The table below lists the maximum shift of a host atom and defect formation energy of 18 point defects in crystals that contain bismuth, calculated at the PBEsol level with VASP.

```
crystal	crystal structure	defect	max. shift of a host atom (Å)	defect formation energy (eV)
La2BiSb	R-3m	La vacancy, cell of 27 atoms	0.048	5.3
YNiBi	I-4m2	Y-on-Bi antisite, +2% biaxial strain in the (001) plane, cell of 24 atoms	0.069	2.9
NaBi	P4/mmm	Na-on-Bi antisite, cell of 32 atoms	0.093	0.9
BiSb3Te2Se4	–	Se vacancy (site 1 of 4), sheet, cell of 19 atoms	0.107	1.4
In7Bi	P-6m2	In vacancy (site 2 of 3), cell of 23 atoms	0.126	0.4
Na2NbBiO6	R3	Na vacancy (site 1 of 2), cell of 29 atoms	0.141	4.6
SrMg2Bi2	P-3m1	Mg-on-Sr antisite, cell of 30 atoms	0.144	2.2
ScBiSO2	P-6m2	Sc-on-Bi antisite, cell of 30 atoms	0.170	-5.5
Bi2SeO2	I4/mmm	Se-on-Bi antisite, cell of 25 atoms	0.179	3.0
Bi2Sb2Te5S	–	Te vacancy (site 3 of 5), sheet, cell of 19 atoms	0.182	1.1
BiSb3Se6	–	Se vacancy (site 4 of 6), sheet, cell of 19 atoms	0.259	1.9
AlPd6BBi	P-6	Pd vacancy (10-fold site), cell of 26 atoms	0.274	1.5
Cu2SnBi	P-6m2	Bi-on-Cu antisite, cell of 32 atoms	0.291	1.5
NaBiF6	Fm-3m	Bi interstitial, cell of 33 atoms	0.492	-3.7
Cs2NaBiF6	P4/mmm	Bi interstitial, cell of 31 atoms	0.581	4.8
K2AgBiSb2	P-4m2	Sb vacancy, cell of 23 atoms	0.668	0.5
RuBiO3	R3c	Ru vacancy, cell of 29 atoms	0.814	-0.4
Al2BiSb	Pm	Sb vacancy (site 1 of 3), cell of 23 atoms	0.857	3.1
```

The defect formation energy ranges from -5.5 eV for the Sc-on-Bi antisite in ScBiSO2 to 5.3 eV for the La vacancy in La2BiSb. The defect formation energy shows no clear dependence on the maximum shift of a host atom in these results.

Energies are for neutral defects, referenced to the pure elements as the source and sink of atoms.